Calculated minimum direct gaps of crystals with the zinc-blende structure

The following table collects minimum direct gaps for 10 crystals with the zinc-blende structure. These are calculated values, obtained with HSE06 using PySCF 2.15.1. Before these calculations, the structures had been relaxed with another method, PBEsol. The mean atomic mass follows from the formula alone, so it is not among the calculated results.

```
crystal  minimum direct gap (eV)  mean atomic mass (u)
BN                         10.53                  12.4
BP                          4.39                  20.9
ScN                         3.61                  29.5
BAs                         4.18                  42.9
ZnS                         3.17                  48.7
ZrC                         0.93                  51.6
BSb                         3.74                  66.3
CuI                         2.27                  95.2
ZnTe                        1.98                  96.5
AuI                         0.23                 161.9
```

The mean atomic mass and the minimum direct gap tend to move in opposite directions: where the mean atomic mass is higher, the minimum direct gap is mostly smaller. We should not read too much into this tendency. For BSb the mean atomic mass is 66.3 u and for ZnS it is 48.7 u, so BSb has the higher mean atomic mass. Its minimum direct gap, however, is larger, at 3.74 eV against 3.17 eV.

The minimum direct gap of BN, 10.53 eV, is the largest in the table, while that of AuI, 0.23 eV, is the smallest. A clear trend appears in BN 10.53 eV, BP 4.39 eV, BAs 4.18 eV, BSb 3.74 eV, where only one element changes down a group: the minimum direct gap decreases from each crystal to the next. Among the crystals, 4 contain boron. Their mean minimum direct gap is 5.71 eV, against 2.03 eV for the other crystals.